Computed maximum shift of a host atom and defect formation energy of point defects in crystals that contain nitrogen

This page collects calculated values of maximum shift of a host atom and defect formation energy for 11 point defects in crystals that contain nitrogen. All calculations were carried out in SevenNet with SevenNet-0+D3(BJ).

| crystal | crystal structure | defect | max. shift of a host atom (Å) | defect formation energy (eV) |
|---|---|---|---|---|
| NaTaN2 | R-3m | Ta vacancy, cell of 27 atoms | 0.27 | 11.661 |
| Si3Ge3N8 | Pm | Ge vacancy (site 3 of 3), cell of 27 atoms | 0.14 | 9.002 |
| GaInN2 | Pmc2_1 | In vacancy, cell of 31 atoms | 0.27 | 6.161 |
| BN | wurtzite | O interstitial, cell of 37 atoms | 0.52 | 4.692 |
| Al3NO3 | R-3m | N interstitial, cell of 29 atoms | 0.36 | 4.054 |
| AlIn3N4 | Pm | In-on-Al antisite, cell of 32 atoms | 0.25 | 2.511 |
| H6C6Br3N | P2_1/m | H vacancy (site 3 of 5), cell of 31 atoms | 0.25 | 2.473 |
| Sc2AlGaN4 | I-4 | Ga-on-Al antisite, cell of 32 atoms | 0.06 | 1.877 |
| YSc2In3N6 | P3m1 | In vacancy (site 1 of 3), cell of 35 atoms | 0.17 | 1.576 |
| Sc7InN8 | Cmmm | F interstitial, cell of 33 atoms | 0.21 | −0.254 |
| Sr6AlGaN6 | P-6 | H interstitial, cell of 29 atoms | 0.31 | −0.692 |

In this set of crystals, the maximum shift of a host atom shows no clear dependence on the defect formation energy. Of all entries, the Ta vacancy in NaTaN2 shows the highest defect formation energy (11.661 eV). At the other end stands the H interstitial in Sr6AlGaN6, with −0.692 eV. A mean defect formation energy of 1.066 eV is found for the 3 crystals that contain scandium, against 4.983 eV for all other entries.

The defects are neutral, and their energies refer to atoms exchanged with the pure elements.